Below are lattice parameter a, density and formation energy of 15 crystals of space group P3m1 that contain phosphorus. The values come from PBE calculations run in Quantum ESPRESSO 7.5.

| crystal | a (Å) | density (g/cm³) | formation energy (eV/atom) |
|---|---|---|---|
| Mg2PCl | 3.952 | 2.17 | -1.086 |
| Mg2PBr | 3.988 | 2.83 | -0.988 |
| AlB2P2N | 3.159 | 2.91 | 0.040 |
| Al5InP3N3 | 3.520 | 3.32 | -0.489 |
| Mg2PI | 4.057 | 3.34 | -0.823 |
| ScGa2B3P6 | 3.491 | 3.38 | -0.201 |
| Al2GaSbP2 | 4.060 | 3.58 | -0.350 |
| AlSb2AsP2 | 3.884 | 3.71 | -0.039 |
| Al2Sb4As3P3 | 3.901 | 3.79 | -0.003 |
| AlInAsP | 4.114 | 4.13 | -0.354 |
| Ga4AsP3 | 3.925 | 4.30 | -0.392 |
| Ga6SbAs2P3 | 4.020 | 4.66 | -0.303 |
| AlGa3PN3 | 3.361 | 4.70 | -0.374 |
| Ga2SbP | 4.126 | 4.82 | -0.202 |
| VMoP2 | 3.189 | 6.21 | -0.753 |

Of all entries, Ga2SbP shows the largest lattice parameter a (4.126 Å) and AlB2P2N the smallest (3.159 Å). Lattice parameter a and formation energy show no clear relation in this table.